**Calculated band gaps of crystals that contain tantalum**

The band gaps of 12 crystals that contain tantalum appear in the table that follows. They come from calculations with HSE06, carried out in VASP. The mean atomic mass listed here is fixed by the formula and is not part of the computed data.

```
crystal            mean atomic mass (u)  band gap (eV)
Li3TaO4 (I-43m)                    33.2            6.1
SrTa2O6 (P-31m)                    60.6            6.0
YTaO4 (P2/c)                       55.6            5.7
YTaO4 (C2/c)                       55.6            5.7
TaGaO4 (P2/c)                      52.4            5.1
Ba2LaTaO6 (C2/m)                   69.1            5.1
TaNbIn2O8 (P2)                     52.6            5.0
NaLiTa2O6 (R3)                     48.8            4.9
ScZrTaO6 (P4_2nm)                  45.9            4.9
TaVBi2O8 (I-4m2)                   64.8            4.1
KNaTa2O6 (P4/mmm)                  52.0            3.6
La2TaNbS8 (C2)                     67.3            1.3
```

The mean atomic mass does not follow the band gap in any obvious way here. With band gaps of 5.1 eV and 5.0 eV, Ba2LaTaO6 and TaNbIn2O8 are close in band gap. Their mean atomic masses, however, are 69.1 u and 52.6 u respectively.